Using SIESTA 5.4.2 with optB88-vdW, I calculated the bulk modulus and volume per atom of 10 crystals that contain scandium, as listed below. The mean atomic mass did not need a calculation and simply followed from the chemical formula.

```
crystal           mean atomic mass (u)  bulk modulus (GPa)  volume per atom (Å³)
YScAlN3 (P3m1)                      34              190.79                 11.61
ScBi (rock salt)                   127               61.82                 27.23
ScS (rock salt)                     39              103.66                 17.80
ScSb (rock salt)                    83               69.10                 25.43
LiScAl6 (Fm-3m)                     27               67.61                 17.30
Sc2AsPO8 (I-4m2)                    27              157.25                 11.29
Sc4GeTe7 (P-3m1)                    95               41.67                 29.93
ScAlInN3 (P3m1)                     38              193.59                 11.13
ScP (rock salt)                     38              103.94                 18.71
Sc2AlInN4 (Cmmm)                    36              189.19                 11.26
```

There was a general tendency for a higher bulk modulus to go with a smaller volume per atom. This did not hold for ScP compared with LiScAl6. With a higher bulk modulus of 103.94 GPa against 67.61 GPa, ScP still had a larger volume per atom, 18.71 Å³ against 17.30 Å³.

Taking only the 3 crystals that contain nitrogen, I got a mean bulk modulus of 191.19 GPa. The others gave a mean of 86.44 GPa. Of all the crystals in the table, ScAlInN3 came out with the highest bulk modulus, 193.59 GPa, while Sc4GeTe7 came out with the lowest bulk modulus, 41.67 GPa.